Calculated density, band gap, effective electron mass and mean nearest-neighbour distance of crystals of space group Pmm2

This table covers 7 crystals of space group Pmm2. Its columns give the density, band gap, effective electron mass and mean nearest-neighbour distance, computed with PBEsol using the unnamed plane-wave code.

| crystal | density (g/cm³) | band gap (eV) | electron mass (mₑ) | mean nearest-neighbour distance (Å) |
|---|---|---|---|---|
| Sr2LaTaO6 | 5.75 | 2.384 | 0.51 | 2.0907 |
| Mg2TiSnO6 | 3.95 | 2.338 | 0.46 | 1.9261 |
| ZrSn2Pb3O9 | 8.68 | 1.809 | 0.39 | 2.1299 |
| Ca2ZnCdO4 | 5.40 | 1.825 | 0.29 | 2.2576 |
| MgCdTeS | 4.35 | 1.084 | 0.16 | 2.5737 |
| ZnCdSeS | 5.12 | 0.907 | 0.10 | 2.4182 |
| Al3In3Sb5As | 5.02 | 0.360 | 0.04 | 2.6692 |

Put the effective electron mass next to the band gap. Where the effective electron mass is larger, the band gap is mostly larger as well. Compare ZrSn2Pb3O9 with Ca2ZnCdO4. The effective electron mass is 0.39 mₑ for ZrSn2Pb3O9 and 0.29 mₑ for Ca2ZnCdO4. The band gap is 1.809 eV for ZrSn2Pb3O9 and 1.825 eV for Ca2ZnCdO4. So here the trend breaks, since the band gap of ZrSn2Pb3O9 is smaller.

Sr2LaTaO6 has the largest effective electron mass here, 0.51 mₑ. Al3In3Sb5As has the smallest, 0.04 mₑ. Group the crystals. The 4 that contain oxygen have a mean effective electron mass of 0.41 mₑ. The remaining ones have a mean of 0.10 mₑ. One thing to remember: band gaps from PBEsol are usually smaller than measured ones.